# Calculated ionisation energy and band gap for films with (110) faces

For this exercise we calculated the ionisation energy and band gap of 9 films with (110) faces with r2SCAN, using VASP, and collected the results in the table.

```
crystal,crystal structure,film,ionisation energy (eV),band gap (eV)
TiO2(110),I4_1/amd,6.7 Å,6.81,2.59
GaAs(110),zinc blende,8.0 Å,5.21,1.29
SiGe(110),zinc blende,"7.8 Å, H-capped",4.70,1.48
Al7As5N2(110),–,"14 Å, N at the surface",4.75,0.31
MgTe2(110),Pa-3,7.4 Å,4.97,1.16
GaCuS2(110),I-42d,3.8 Å,5.94,2.62
LuVO4(110),I4_1/amd,7.5 Å,7.88,3.01
CdSe(110),zinc blende,10.8 Å,5.95,1.64
TaAlO4(110),I4_1md,9.2 Å,8.28,3.54
```

The band gap is largest for TaAlO4(110), at 3.54 eV, and smallest for Al7As5N2(110), at 0.31 eV. Crystals with a higher ionisation energy mostly have a larger band gap as well, although this is a tendency rather than a strict rule.

The tendency does not hold for MgTe2(110) and SiGe(110). The ionisation energy of MgTe2(110) is higher, 4.97 eV against 4.70 eV, but its band gap, 1.16 eV, is smaller than that of SiGe(110), 1.48 eV. Split the table into the 3 crystals that contain oxygen and the rest. The mean band gap is 3.05 eV in the first group and 1.42 eV in the second.